Exercise on crystals of space group P3m1 that contain selenium: density, minimum optical phonon frequency and lattice parameter a

The table below lists the density, minimum optical phonon frequency and lattice parameter a of 14 crystals of space group P3m1 that contain selenium, all calculated with PBEsol in the unnamed plane-wave code.

```
crystal       density (g/cm³)  min. optical phonon at Γ (cm⁻¹)  a (Å)
Zn4TeSe3                 5.48                             36.4  4.055
Zn2CdSe3                 5.49                             25.6  4.070
Zn5CdTe3Se3              5.63                             21.1  4.170
Cd2SeS                   5.29                             36.9  4.210
ZnCd3Se4                 5.60                             28.3  4.211
Zn4Hg2Te3Se3             6.54                             19.0  4.233
Cd4Se3S                  5.48                             27.9  4.256
Hg4Se3S                  7.95                             19.5  4.290
Zn3Hg3Te4Se2             6.95                             16.5  4.342
Cd4TeSe3                 5.71                             24.0  4.374
Cd3TeSe2                 5.73                             26.9  4.397
Hg4TeSe3                 8.01                             16.9  4.403
Mg4Hg2Te3Se3             5.12                             16.8  4.427
Cd3Hg3Te4Se2             6.89                             15.4  4.507
```

Compare the minimum optical phonon frequency with the lattice parameter a: where the first is higher, the second is usually smaller. The tendency does not hold for Cd3TeSe2 and Zn4Hg2Te3Se3. The minimum optical phonon frequency of Cd3TeSe2 is higher, 26.9 cm⁻¹ against 19.0 cm⁻¹, but its lattice parameter a, 4.397 Å, is larger than that of Zn4Hg2Te3Se3, 4.233 Å. Of the crystals in the table, Cd2SeS has the highest minimum optical phonon frequency, 36.9 cm⁻¹, and Cd3Hg3Te4Se2 has the lowest, 15.4 cm⁻¹. The 6 crystals that contain mercury have a mean minimum optical phonon frequency of 17.4 cm⁻¹, the others one of 28.4 cm⁻¹.